This table collects volume per atom and density for 20 crystals of space group P4/nmm, each calculated with PBE in the unnamed plane-wave code.

```
crystal,volume per atom (Å³),density (g/cm³)
HF,9.6,1.7
CO,9.2,2.5
P,18.6,2.8
ScSi5,17.9,2.9
Ti2C,11.6,5.1
Zn2P,17.0,5.3
Sn3Se2,28.5,6.0
CsTlAs,38.0,6.0
CsLiIr,30.1,6.1
Sn2PbO3,20.4,6.7
Cr2C,9.2,7.0
PbSe,30.2,7.9
Cu5Mo,12.6,9.1
BeTlMo,16.7,10.3
Hf4Te,24.3,11.5
WGe,17.0,12.5
AlAu2,18.1,12.9
W2Si,14.9,14.7
Ta5Cu,17.3,15.5
Os2Bi,19.2,17.0
```

Density does not follow volume per atom in any clear way here. The density of a crystal follows from two numbers: the mean atomic mass in u and the volume per atom in Å³. Their ratio, times 1.6605, is the density in g/cm³. Split by whether they contain carbon, the crystals differ in mean volume per atom: 10.0 Å³ for those 3, 20.6 Å³ for the others.